Calculated band gap and effective electron mass of crystals of space group Cm

This table records the band gap and effective electron mass calculated for 7 crystals of space group Cm. GPAW 26.7.0 was used with PBEsol throughout. All crystals were taken in structures that had already been relaxed with PBE. The column of mean atomic mass was derived from the formulas alone.

| crystal | band gap (eV) | electron mass (mₑ) | mean atomic mass (u) |
|---|---|---|---|
| Al3Ga2Sb2As3 | 0.41 | 0.05 | 68.87 |
| CaZnCd2O4 | 0.63 | 0.16 | 49.28 |
| AlIn3O6 | 1.24 | 0.21 | 46.74 |
| YGa2InO6 | 1.86 | 0.25 | 43.92 |
| In2TeS | 0.77 | 0.30 | 97.32 |
| HfSiGeSnO8 | 2.05 | 0.39 | 43.83 |
| Y2SiGeO7 | 4.32 | 0.47 | 35.50 |

The largest band gap in the table, 4.32 eV, was found for Y2SiGeO7. The smallest, 0.41 eV, was found for Al3Ga2Sb2As3. In most cases, a higher mean atomic mass went with a smaller band gap. In2TeS and Al3Ga2Sb2As3 went against this. With a mean atomic mass of 97.32 u, In2TeS exceeded Al3Ga2Sb2As3, at 68.87 u, yet the band gap of In2TeS was 0.77 eV and thus larger than the 0.41 eV of Al3Ga2Sb2As3.